### Computed minimum optical phonon frequency, shear modulus, maximum zone-centre phonon frequency without LO shift and minimum direct gap of crystals of three elements

For 7 crystals of three elements, the table gives the minimum optical phonon frequency, shear modulus, maximum zone-centre phonon frequency without LO shift and minimum direct gap, as calculated with AM05 in SIESTA 5.4.2.

| crystal | structure | min. optical phonon at Γ (cm⁻¹) | shear modulus (GPa) | max. phonon at Γ, no LO shift (cm⁻¹) | minimum direct gap (eV) |
|---|---|---|---|---|---|
| GaBN2 | P-4m2 | 338.85 | 180.60 | 947 | 3.6 |
| LiAl5S8 | F-43m | 120.62 | 39.31 | 474 | 2.1 |
| Mg3ZnSe4 | P-43m | 78.83 | 18.32 | 319 | 2.3 |
| Zn2HgS3 | P3m1 | 36.89 | 25.86 | 331 | 0.8 |
| Na2Cd3Te4 | P-43m | 36.73 | 8.19 | 234 | 1.0 |
| Sc2SeO2 | I4/mmm | 27.95 | 33.40 | 599 | 2.0 |
| Mg2Zn3Se5 | R3m | 27.26 | 20.18 | 328 | 1.6 |

- In most cases, the crystal with the higher maximum zone-centre phonon frequency without LO shift also has the higher shear modulus.
- Counterexample: Sc2SeO2 and LiAl5S8. Maximum zone-centre phonon frequency without LO shift: 599 cm⁻¹ and 474 cm⁻¹. Shear modulus: 33.40 GPa and 39.31 GPa. So Sc2SeO2 has the higher maximum zone-centre phonon frequency without LO shift and yet the lower shear modulus.
- The highest shear modulus belongs to GaBN2, at 180.60 GPa. The lowest belongs to Na2Cd3Te4, at 8.19 GPa.